In a series of UPET calculations with PET-OMat-S, the elastic constant C33, Debye temperature and elastic constant C11 were determined for 11 crystals that contain titanium, and the table summarizes the outcome.

```
crystal     structure  C33 (GPa)  elastic Debye temperature (K)  C11 (GPa)
TiAl2Ag         P-6m2     179.02                          422.1      166.1
Ti2PtSi2       P4/mbm     203.66                          459.0      300.6
Ti2VSiC4         P3m1     229.70                          596.4      278.1
TiAl2Co          R-3m     238.67                          405.6      188.1
TiCoF6         P4/mmm     246.54                          441.7      102.8
Ti2NiMo        P4/mmm     265.18                          326.1      235.8
Ti2PN            R-3m     313.43                          670.9      304.2
TiTaRe2          P4mm     336.83                          343.5      386.9
TiAlIrRu         P4mm     391.89                          435.0      333.2
Zr2Hf2TiN5       R-3m     401.25                          567.4      419.8
TiNb2CN2        P-3m1     407.16                          661.8      447.0
```

The elastic constant C11 and the elastic constant C33 broadly rise together: crystals whose elastic constant C11 is higher usually also have a higher elastic constant C33. An exception to the trend appears when Ti2PtSi2 is compared with TiCoF6. The elastic constant C11 of Ti2PtSi2, 300.6 GPa, is higher than that of TiCoF6, 102.8 GPa, and still its elastic constant C33 is lower, 203.66 GPa against 246.54 GPa. At the upper end of the elastic constant C11 values stands TiNb2CN2 with 447.0 GPa, and at the lower end stands TiCoF6 with 102.8 GPa.